**Static permittivity, electronic permittivity, isotopically pure lattice thermal conductivity at 300 K and lattice parameter a across a set of crystals with the spinel structure**

The table summarizes PBEsol results from VASP for the static permittivity, electronic permittivity, isotopically pure lattice thermal conductivity at 300 K and lattice parameter a of 10 crystals with the spinel structure.

\begin{tabular}{lrrrr}
\hline
crystal & static relative permittivity & electronic relative permittivity & lattice thermal conductivity at 300 K, single isotopes (W/(m K)) & a (Å) \\
\hline
MgAl2Se4 & 11.68 & 6.9 & 7.1 & 10.73 \\
Mg2SiO4 & 7.79 & 3.1 & 32.1 & 8.08 \\
Mg2SnO4 & 9.75 & 3.9 & 26.5 & 8.58 \\
CdAl2O4 & 9.41 & 3.7 & 12.2 & 8.39 \\
Mg2GeO4 & 8.41 & 3.4 & 33.1 & 8.26 \\
K2MoO4 & 6.41 & 2.8 & 1.4 & 9.90 \\
ZnAl2O4 & 8.84 & 3.5 & 29.9 & 8.10 \\
Na2MoO4 & 6.34 & 2.9 & 2.4 & 9.09 \\
Al2CdS4 & 11.12 & 6.5 & 8.0 & 10.25 \\
Mg2TiO4 & 9.77 & 3.8 & 25.9 & 8.38 \\
\hline
\end{tabular}

The isotopically pure lattice thermal conductivity at 300 K spans from 1.4 W/(m K) for K2MoO4 up to 33.1 W/(m K) for Mg2GeO4. There is a general trend for the isotopically pure lattice thermal conductivity at 300 K to be lower where the lattice parameter a is larger. MgAl2Se4 does not fit this tendency: its lattice parameter a is larger than that of K2MoO4 (10.73 Å against 9.90 Å), yet its isotopically pure lattice thermal conductivity at 300 K is higher (7.1 W/(m K) against 1.4 W/(m K)). Al2CdS4 and Na2MoO4 also go against the tendency. With 10.25 Å, Al2CdS4 has the larger lattice parameter a of the two (Na2MoO4: 9.09 Å), but its isotopically pure lattice thermal conductivity at 300 K of 8.0 W/(m K) is higher than the 2.4 W/(m K) found for Na2MoO4. A close match in lattice parameter a does not guarantee a similar isotopically pure lattice thermal conductivity at 300 K. For CdAl2O4 and Mg2TiO4, the lattice parameter a is 8.39 Å and 8.38 Å, while the isotopically pure lattice thermal conductivity at 300 K is 12.2 W/(m K) and 25.9 W/(m K).